Films that contain carbon: work function, density of states near the Fermi level and surface energy

This memo reports work function, density of states near the Fermi level and surface energy for 14 films that contain carbon. All values come from PBE calculations in VASP 6.6.1.

```
crystal	crystal structure	film	work function (eV)	DOS within 0.2 eV of the Fermi level (states/eV per atom)	surface energy (J/m²)
Zr2CN(110)	P4/mmm	4.7 Å	2.57	0.312	1.55
Ti5CN4(010)	Immm	6.4 Å	3.09	0.373	1.28
ScVC2(11-20)	R-3m	6.1 Å	3.35	0.254	2.28
Ti2CN(110)	P4/mmm	12.9 Å	3.54	0.320	1.38
ZrHfC2(11-20)	R-3m	8.3 Å	3.62	0.407	3.40
HfNbW2C3(11-20)	R3m	7.9 Å	3.71	0.527	2.88
TaVC(11-20)	P3m1	4.5 Å	3.71	0.927	3.27
Zr3Ti2C5(010)	C2/m	9.2 Å	4.00	0.176	1.52
TiTaAlC(10-10)	P-3m1	8.0 Å	4.04	0.598	2.73
Si2GeC(11-20)	P3m1	10.4 Å	4.30	0.178	0.10
SiGeC(010)	C2/m	6.9 Å	4.44	0.261	1.09
MoSiC2(11-20)	P3m1	7.8 Å	4.56	0.507	1.90
Si3C(11-20)	R3m	6.8 Å	4.75	0.265	0.93
SiC(10-10)	NiAs type	10.0 Å	5.99	0.447	3.00
```

At 0.927 states/eV per atom, the density of states near the Fermi level of TaVC(11-20) is the highest in the set. Zr3Ti2C5(010) has the lowest, 0.176 states/eV per atom. The surface energy and the density of states near the Fermi level mostly increase together across the table. One exception is ScVC2(11-20) compared with Ti5CN4(010). Its surface energy is higher (2.28 J/m² against 1.28 J/m²), while its density of states near the Fermi level is lower (0.254 states/eV per atom against 0.373 states/eV per atom). The pair of ZrHfC2(11-20) and TiTaAlC(10-10) likewise runs against the trend. Although ZrHfC2(11-20) has a higher surface energy (3.40 J/m², against 2.73 J/m²), its density of states near the Fermi level is lower, at 0.407 states/eV per atom compared with 0.598 states/eV per atom for TiTaAlC(10-10).